**Results for crystals of space group Fmm2 that contain nitrogen (lattice parameter c, mean nearest-neighbour distance and formation energy)**

The table lists 7 crystals of space group Fmm2 that contain nitrogen with their lattice parameter c, mean nearest-neighbour distance and formation energy. Every value comes from my PBEsol calculations in the unnamed code.

```
crystal         c (Å)  mean nearest-neighbour distance (Å)  formation energy (eV/atom)
Sc7AlN8       12.6225                                 2.06                       -1.82
AlGaIn2As2N2  11.0883                                 2.13                       -0.13
Nb4C3N        10.4039                                 2.24                       -0.51
Nb4CN3        10.2419                                 2.21                       -1.08
Ta2V2C3N       9.9848                                 2.14                       -0.44
CrW3C2N2       9.8514                                 2.13                       -0.37
Ta2V2CN3       9.8322                                 2.12                       -1.02
```

The lattice parameter c ranges from 9.8322 Å for Ta2V2CN3 up to 12.6225 Å for Sc7AlN8. Lattice parameter c and formation energy don't seem to be connected here in any obvious way.